Here are 7 crystals that contain carbon. The columns show densities of states near the Fermi level. These are calculated values. The method is PBEsol, and the program is CP2K 2026.2. A separate method was used for the structures. They were relaxed with r2SCAN first. One column is not computed: the mean atomic mass. It is taken from the formula. Some crystals in this list exist only on paper. Whether the others can all be made is not shown by these calculations.

| crystal | mean atomic mass (u) | DOS within 0.2 eV of the Fermi level (states/eV per atom) |
|---|---|---|
| Na4SrCS (P-6m2) | 32.0 | 0.2 |
| YNi2B2C (I4/mmm) | 40.0 | 0.5 |
| ZrNb2CN2 (Immm) | 52.8 | 0.3 |
| TiNbWC3 (P3m1) | 60.1 | 0.4 |
| VWC2 (Pmm2) | 64.7 | 0.8 |
| ZrNbWC3 (P3m1) | 67.3 | 0.3 |
| HfNbWC3 (P3m1) | 81.9 | 0.3 |

VWC2 has the highest density of states near the Fermi level in the table, at 0.8 states/eV per atom. Na4SrCS has the lowest, at 0.2 states/eV per atom. There is no clear trend between the density of states near the Fermi level and the mean atomic mass. High and low values are mixed. The mean density of states near the Fermi level is 0.3 states/eV per atom for the 4 crystals that contain niobium. It is 0.5 states/eV per atom for the remaining ones.